## Maximum zone-centre phonon frequency without LO shift and minimum optical phonon frequency calculated for crystals of space group Amm2

The table contains 16 crystals of space group Amm2 together with their maximum zone-centre phonon frequency without LO shift and minimum optical phonon frequency, which were calculated with PET-OMat-S in UPET.

```
crystal      max. phonon at Γ, no LO shift (cm⁻¹)  min. optical phonon at Γ (cm⁻¹)
ZrMn2WO8                                    891.3                           −167.9
Na2Ta2P3Cl3                                 344.6                            −90.1
Nb2Co3Mo3                                   268.2                            −65.5
TiNb5AlRu7                                  322.1                            −57.2
TaW2O8                                      872.7                            −35.6
ZrTiPb2S6                                   383.4                            −32.2
In3Cu2Sn                                    165.7                             25.3
LaZrCoAu                                    172.7                             34.9
MgCu3O4                                     596.8                             42.4
Al4CoNiPt2                                  362.3                             46.8
TaMnFe                                      330.9                             69.4
IrWO5                                       923.1                             88.2
ScNbSi2                                     362.3                             90.7
Fe2Ni4PdPt                                  256.0                             98.8
VW2CN2                                      677.3                            124.8
TiNbSi4                                     436.5                            147.7
```

No clear relation between maximum zone-centre phonon frequency without LO shift and minimum optical phonon frequency could be seen in this table. Some frequencies in the phonon table were listed as negative. These were imaginary frequencies, and they showed that the structure was not stable in the form we calculated.